**Volume per atom and density of crystals of three elements**

Calculations with SevenNet-l3i5 in SevenNet were carried out for 8 crystals of three elements, and the resulting volume per atom and density are collected in the table. No calculation is needed for the mean atomic mass, which is fixed by the formula of each crystal.

| crystal | volume per atom (Å³) | mean atomic mass (u) | density (g/cm³) |
|---|---|---|---|
| La3LuO6 (Cm) | 16.00 | 69 | 7.14 |
| CeFeSi (P4/nmm) | 18.34 | 75 | 6.76 |
| Ag3AsO4 (P-43n) | 15.23 | 58 | 6.30 |
| Cd6Te5Se (P31m) | 35.37 | 116 | 5.44 |
| SrZrO3 (P4mm) | 14.89 | 45 | 5.06 |
| GeSiC2 (I-42d) | 11.33 | 31 | 4.57 |
| Si3Ge3N8 (Cc) | 11.64 | 30 | 4.22 |
| ZrSi5Ge6 (C2) | 22.87 | 56 | 4.04 |

Volume per atom and mean atomic mass follow each other loosely: the crystals with a larger volume per atom are mostly those with a higher mean atomic mass. An exception is found for ZrSi5Ge6 and La3LuO6: ZrSi5Ge6 has the larger volume per atom of the two (22.87 Å³ against 16.00 Å³), yet its mean atomic mass is lower (56 u against 69 u). The smallest volume per atom is obtained for GeSiC2 (11.33 Å³) and the largest volume per atom for Cd6Te5Se (35.37 Å³).